### Calculated values of volume per atom, longitudinal speed of sound, heat capacity at 300 K and density for crystals that contain magnesium

Calculations with PET-OMAD-S in UPET 0.3.1 were carried out for 16 crystals that contain magnesium. The resulting volume per atom, longitudinal speed of sound, heat capacity at 300 K and density are summarized in the table.

```
crystal                volume per atom (Å³)  longitudinal speed of sound (km/s)  isobaric heat capacity at 300 K (J/(K·mol of atoms))  density (g/cm³)
MgHf2B6 (R-3m)                          9.7                               7.319                                                  16.5            8.516
LiMgN (half-Heusler)                   10.2                               9.300                                                  18.5            2.444
MgBeSe2 (P3m1)                         21.3                               4.962                                                  21.9            3.733
LiMgP (half-Heusler)                   17.7                               7.416                                                  21.9            1.944
LiMgAs (half-Heusler)                  19.4                               5.648                                                  22.8            3.029
LiMgSb (half-Heusler)                  23.9                               4.442                                                  23.4            3.546
MgSnAs2 (I-42d)                        27.6                               4.154                                                  23.4            4.409
CaMg3S4 (Pm-3m)                        18.8                               7.252                                                  23.4            2.667
CaMgGe (half-Heusler)                  25.3                               5.202                                                  23.9            3.002
MgZn2Te3 (P3m1)                        29.7                               3.654                                                  23.9            5.016
Mg8GeSn3 (Pm-3m)                       24.5                               4.567                                                  24.0            3.519
Mg8GePb3 (Pm-3m)                       25.2                               3.808                                                  24.1            4.876
MgCd2Te3 (P3m1)                        33.9                               3.245                                                  24.1            5.152
Mg3Sb2 (C2/m)                          25.7                               4.172                                                  24.2            4.089
NaMg5 (P-62m)                          23.7                               5.460                                                  24.4            1.686
Mg6BiSb3 (Cm)                          26.1                               3.828                                                  24.7            4.576
```

In most cases, the heat capacity at 300 K is higher where the volume per atom is larger. One deviation is seen for MgSnAs2 compared with NaMg5: the volume per atom is larger for MgSnAs2 (27.6 Å³) than for NaMg5 (23.7 Å³), whereas the heat capacity at 300 K of MgSnAs2 (23.4 J/(K·mol of atoms)) is lower than that of NaMg5 (24.4 J/(K·mol of atoms)). In the sequence LiMgN 18.5 J/(K·mol of atoms), LiMgP 21.9 J/(K·mol of atoms), LiMgAs 22.8 J/(K·mol of atoms), LiMgSb 23.4 J/(K·mol of atoms), only one element changes, moving down its group, and the heat capacity at 300 K increases throughout. Values of the heat capacity at 300 K range from 16.5 J/(K·mol of atoms) for MgHf2B6 to 24.7 J/(K·mol of atoms) for Mg6BiSb3.